The table lists the elastic constant C33, electronic permittivity and bulk modulus of 6 crystals of space group P3m1 that contain sulfur, all calculated with PBE in Quantum ESPRESSO.

| crystal | C33 (GPa) | electronic relative permittivity | bulk modulus (GPa) |
|---|---|---|---|
| Mg3Se2S | 82.61 | 4.5 | 48 |
| Ca2Zn2SeS3 | 90.95 | 5.1 | 46 |
| CaZnCdS3 | 91.54 | 5.3 | 49 |
| ZnBeS2 | 181.62 | 5.5 | 80 |
| ZnBeCdS3 | 147.68 | 5.8 | 67 |
| LaBiS3 | 60.97 | 9.8 | 54 |

The bulk modulus ranges from 46 GPa for Ca2Zn2SeS3 to 80 GPa for ZnBeS2. Where the electronic permittivity is higher, the bulk modulus tends to be higher too. The tendency fails for LaBiS3 against ZnBeS2: the electronic permittivity of LaBiS3 is higher (9.8 versus 5.5), and still its bulk modulus is lower (54 GPa versus 80 GPa). These calculations do not show which of the crystals can actually be made, and some are known only on paper.